SIESTA calculations with revPBE+D3(BJ) gave the volume per atom, minimum direct gap and density of the 9 crystals that contain zinc set out in the table.

| crystal | structure | volume per atom (Å³) | minimum direct gap (eV) | density (g/cm³) |
|---|---|---|---|---|
| ZnSiN2 | Pna2_1 | 10.25 | 3.97 | 4.9 |
| Mg3ZnO4 | P4/mmm | 9.48 | 3.68 | 4.4 |
| Mg2ZnO3 | P-3m1 | 9.53 | 3.36 | 4.7 |
| MgZnO2 | P-6m2 | 11.37 | 2.25 | 4.4 |
| ZnGeN2 | Pna2_1 | 11.54 | 1.96 | 6.0 |
| Zn3TeSeS | Cm | 23.55 | 1.36 | 5.1 |
| ZnAl2S4 | R3m | 18.82 | 1.28 | 3.1 |
| ZnCd2Te2Se | P3m1 | 29.80 | 0.70 | 5.8 |
| Cu2ZnSnS4 | I-4 | 19.72 | 0.38 | 4.6 |

Minimum direct gap runs from 0.38 eV for Cu2ZnSnS4 up to 3.97 eV for ZnSiN2. Where the volume per atom is larger, the minimum direct gap is mostly smaller, though not in every case. ZnSiN2 goes against this: its volume per atom is larger than that of Mg3ZnO4 (10.25 Å³ against 9.48 Å³), yet its minimum direct gap is larger (3.97 eV against 3.68 eV). Taking only the 3 crystals that contain sulfur gives a mean minimum direct gap of 1.01 eV. The rest of the table gives 2.65 eV.